This table covers 9 crystals that contain aluminium. It gives their band gaps, calculated with HSE06. The program was VASP. A relaxation with PBE+D3(BJ) preceded these calculations. The mean atomic mass is taken directly from the formula.

```
crystal	structure	mean atomic mass (u)	band gap (eV)
AlSbTeSe2	R3m	86.86	0.516
AlAsSe2S2	P-4	53.99	2.008
AlInPCl	R3m	52.06	0.970
Al2AsPSe4S4	P-4	50.33	2.220
Al2GePbO6	P-3m1	42.98	0.000
AlGa3B2P6	P-6m2	36.97	0.000
AlGaBP3	P6_3mc	33.41	0.000
Li3Al2GaS6	C2	28.07	3.041
AlB5P6	P-6m2	22.24	1.008
```

Of the crystals listed, 3 contain sulfur. Mean band gap: 2.423 eV. Mean for the remainder: 0.416 eV. In this table the band gap and the mean atomic mass show no clear relation.